# Crystals of space group P-4m2 compared by mean nearest-neighbour distance and degree of spin polarisation near the Fermi level

This entry covers 10 crystals of space group P-4m2. Their mean nearest-neighbour distance and degree of spin polarisation near the Fermi level were calculated with PBEsol, using VASP 6.6.1.

| crystal | mean nearest-neighbour distance (Å) | degree of spin polarisation (%) |
|---|---|---|
| Fe3Pd3Pt2 | 2.667 | 48.2 |
| Mn3Co3Sn2 | 2.634 | 57.5 |
| Mn2Co3Au3 | 2.597 | 47.8 |
| V2Cu3Ir3 | 2.586 | 32.0 |
| FeNi3PtIr3 | 2.545 | 4.0 |
| FeCo3Cu3Mo | 2.495 | 32.6 |
| MnCo3Ni3Pt | 2.483 | 21.1 |
| FeCo4Ni3 | 2.434 | 65.1 |
| Hf2CoNi3Si4 | 2.360 | 3.3 |
| Y2Cr2S3O3 | 2.176 | 92.2 |

Knowing the degree of spin polarisation near the Fermi level of a crystal in this table says little about its mean nearest-neighbour distance. The mean nearest-neighbour distance is largest for Fe3Pd3Pt2, with 2.667 Å. It is smallest for Y2Cr2S3O3, with 2.176 Å.